### Comparison of electron affinity, ionisation energy and minimum direct gap across films with (11-20) faces

The following values of electron affinity, ionisation energy and minimum direct gap were computed for 6 films with (11-20) faces. All calculations were performed with HSE06+D3(BJ) in VASP 6.6.1. Prior to these calculations, each crystal structure was relaxed with r2SCAN.

| crystal | crystal structure | film | electron affinity (eV) | ionisation energy (eV) | minimum direct gap (eV) |
|---|---|---|---|---|---|
| ZnHgTeSe(11-20) | P3m1 | 8.6 Å | 4.087 | 6.0 | 1.88 |
| Ga3In2As4P(11-20) | R3m | 4.1 Å | 3.351 | 5.7 | 2.52 |
| BaAgAs(11-20) | P6_3/mmc | 11.4 Å | 3.134 | 3.8 | 0.62 |
| InGaZnO4(11-20) | R3m | 8.2 Å | 4.082 | 7.1 | 3.19 |
| In3P2N(11-20) | P3m1 | 7.9 Å | 4.260 | 5.7 | 1.46 |
| CdHgSeS(11-20) | R3m | 8.6 Å | 4.309 | 6.2 | 1.89 |

If the crystals are compared pairwise, the one with the larger minimum direct gap mostly also has the higher ionisation energy. The trend does not hold for Ga3In2As4P(11-20) and ZnHgTeSe(11-20): although Ga3In2As4P(11-20) has the larger minimum direct gap of the two (2.52 eV against 1.88 eV), its ionisation energy of 5.7 eV is lower than the 6.0 eV of ZnHgTeSe(11-20). The highest ionisation energy in the table is found for InGaZnO4(11-20), at 7.1 eV, and the lowest ionisation energy for BaAgAs(11-20), at 3.8 eV.